Lattice parameter a, lattice parameter b and minimum direct gap of crystals of space group P222

Each row of the table is one of 6 crystals of space group P222, and the columns give the lattice parameter a, lattice parameter b and minimum direct gap. All values come from calculations with PBE+D3(BJ), run in VASP 6.6.1.

```
crystal     a (Å)   b (Å)  minimum direct gap (eV)
Al2AsNO8   4.5360  5.0568                    2.865
Al2AsPO8   4.8017  5.0522                    3.598
Al2SbPO8   4.8183  5.3819                    2.925
Al2BiPO8   4.8233  5.5709                    1.769
Al2SbAsO8  5.0741  5.3799                    2.562
AlPS4      5.6375  5.6402                    2.629
```

In most cases, a crystal whose lattice parameter a is larger also has a lattice parameter b that is larger, although there are exceptions. Not every pair follows the trend. Al2AsPO8, whose lattice parameter a is larger than that of Al2AsNO8 (4.8017 Å versus 4.5360 Å), has a lattice parameter b of 5.0522 Å, which is smaller than the 5.0568 Å found for Al2AsNO8. Of all crystals in the table, AlPS4 has the largest lattice parameter a (5.6375 Å) and Al2AsNO8 the smallest (4.5360 Å). The lattice parameter a increases step by step along Al2AsPO8 4.8017 Å, Al2SbPO8 4.8183 Å, Al2BiPO8 4.8233 Å, where one element is exchanged for the one below it in the same group.